# Surface energy and mean nearest-neighbour distance computed for a set of films with (11-20) faces that contain carbon

The table lists surface energy and mean nearest-neighbour distance for 16 films with (11-20) faces that contain carbon, calculated with PET-OMAD-S in UPET 0.3.1.

```
crystal,crystal structure,film,surface energy (J/m²),mean nearest-neighbour distance (Å)
TiTaC2(11-20),R-3m,9.3 Å,3.881,2.1133
TiNbC2(11-20),R-3m,4.6 Å,3.779,2.1214
Ti2CN(11-20),R-3m,7.6 Å,3.495,2.0307
Ta2Nb2C3(11-20),R3m,7.8 Å,3.391,2.1020
HfTiC(11-20),R3m,6.3 Å,2.673,2.0758
ZrWC2(11-20),P-6m2,9.1 Å,2.671,2.1336
Nb2AlC(11-20),P6_3/mmc,4.6 Å,2.666,2.2545
TiNb4AlC2(11-20),P-6m2,6.1 Å,2.650,2.2476
ZrTiC(11-20),R3m,8.0 Å,2.450,2.0953
MoSi3C4(11-20),P3m1,4.7 Å,2.373,1.8326
WSiC2(11-20),R3m,9.3 Å,2.224,1.8881
MoSiC2(11-20),P6_3mc,6.2 Å,1.973,1.8687
Al4SiC2(11-20),R-3m,7.1 Å,1.345,2.0232
B2CS(11-20),R3m,7.2 Å,1.235,1.6378
Si3GeSn2C4(11-20),P3m1,3.4 Å,1.101,1.9192
Si3GeSnC3(11-20),P3m1,3.4 Å,0.868,1.8837
```

In most pairs of crystals, the one with the larger mean nearest-neighbour distance also has the higher surface energy. The tendency does not hold for TiNb4AlC2(11-20) and Ti2CN(11-20). Although the mean nearest-neighbour distance of TiNb4AlC2(11-20) is larger (2.2476 Å compared with 2.0307 Å), its surface energy of 2.650 J/m² is lower than the 3.495 J/m² of Ti2CN(11-20). With mean nearest-neighbour distances of 2.1133 Å and 2.0953 Å, TiTaC2(11-20) and ZrTiC(11-20) are almost alike in this respect, but the surface energy is 3.881 J/m² for TiTaC2(11-20) and 2.450 J/m² for ZrTiC(11-20).